None of the numbers in this table were measured. They are the lattice parameter a, band gap and maximum atomic spin moment of 9 crystals of space group F-43m that contain oxygen, computed with r2SCAN in VASP.

```
crystal     a (Å)  band gap (eV)  max. spin moment of an atom (μB)
CaLaTiFeO6   7.78           0.79                             4.098
SrLaTiFeO6   7.84           0.85                             4.096
LaTiFePbO6   7.86           0.95                             4.099
BaLaTiFeO6   7.92           0.94                             4.092
CaNbFePbO6   7.93           0.91                             4.136
BaCaCoWO6    7.95           0.00                             2.705
BaSrHfVO6    8.02           0.00                             1.001
Cr4CdCoO8    8.50           1.72                             2.923
AlGaOs4O8    8.52           0.00                             0.534
```

Crystals with a larger lattice parameter a tend to have a smaller maximum atomic spin moment. Compare CaNbFePbO6 and SrLaTiFeO6: the lattice parameter a is larger for CaNbFePbO6 (7.93 Å, against 7.84 Å), while the maximum atomic spin moment is larger (4.136 μB, against 4.096 μB). Of all the crystals in the table, AlGaOs4O8 has the largest lattice parameter a, at 8.52 Å, and CaLaTiFeO6 has the smallest, at 7.78 Å. In the series CaLaTiFeO6 7.78 Å, SrLaTiFeO6 7.84 Å, BaLaTiFeO6 7.92 Å, only one element changes, moving down a group of the periodic table, and the lattice parameter a rises at every step. Although Cr4CdCoO8 and AlGaOs4O8 share almost the same lattice parameter a, 8.50 Å and 8.52 Å, the maximum atomic spin moment of Cr4CdCoO8 is 2.923 μB and that of AlGaOs4O8 is 0.534 μB.